The table below gives calculated values of the minimum direct gap, volume per atom and effective electron mass for 7 crystals that contain germanium. All calculations used LDA as implemented in SIESTA 5.4.2.

```
crystal            minimum direct gap (eV)  volume per atom (Å³)  electron mass (mₑ)
GeSn6C5 (P31m)                       0.345                17.536               0.068
In2Ge2O7 (C2/m)                      1.931                12.812               0.232
Cd2SiGeO6 (R3)                       2.263                10.658               0.245
SiGe3O8 (Immm)                       2.077                 8.941               0.289
GePN3 (Amm2)                         0.828                11.769               0.426
Sc2Ge2Te5 (P-3m1)                    0.640                27.141               0.461
GeSb2O6 (P-31m)                      1.688                12.973               0.524
```

Sc2Ge2Te5 shows the largest volume per atom in the set, 27.141 Å³, and SiGe3O8 the smallest, 8.941 Å³. Crystals with a larger volume per atom tend to have a smaller minimum direct gap. For In2Ge2O7 and GePN3, the trend does not hold: the volume per atom is 12.812 Å³ for In2Ge2O7 and 11.769 Å³ for GePN3, whereas the minimum direct gap is 1.931 eV and 0.828 eV, respectively, so the minimum direct gap of In2Ge2O7 is larger.